Below are effective electron mass and band gap for 7 crystals of space group P4/mmm. The values were computed with TPSS, using Quantum ESPRESSO. The crystal structures were relaxed beforehand with r2SCAN. Mean atomic mass: from the formula, not from the calculations.

| crystal | electron mass (mₑ) | band gap (eV) | mean atomic mass (u) |
|---|---|---|---|
| Ba2HfTiO6 | 0.661 | 2.577 | 60 |
| SrHfAl2O6 | 0.562 | 2.297 | 42 |
| LaScAl2O6 | 0.729 | 2.184 | 33 |
| SrZrAl2O6 | 0.603 | 1.862 | 33 |
| RbKH2 | 0.537 | 3.312 | 32 |
| SrTiAl2O6 | 0.895 | 0.481 | 29 |
| RbLiH2 | 0.586 | 2.190 | 24 |

Band gap and effective electron mass tend to move in opposite directions: where band gap is larger, effective electron mass is mostly smaller. Ba2HfTiO6 and RbLiH2 depart from this. The band gap of Ba2HfTiO6 is larger (2.577 eV against 2.190 eV), but its effective electron mass is larger (0.661 mₑ against 0.586 mₑ). Effective electron mass ranges from 0.537 mₑ for RbKH2 to 0.895 mₑ for SrTiAl2O6. With only one element changing down its group, the effective electron mass drops at each step (SrTiAl2O6 0.895 mₑ, SrZrAl2O6 0.603 mₑ, SrHfAl2O6 0.562 mₑ).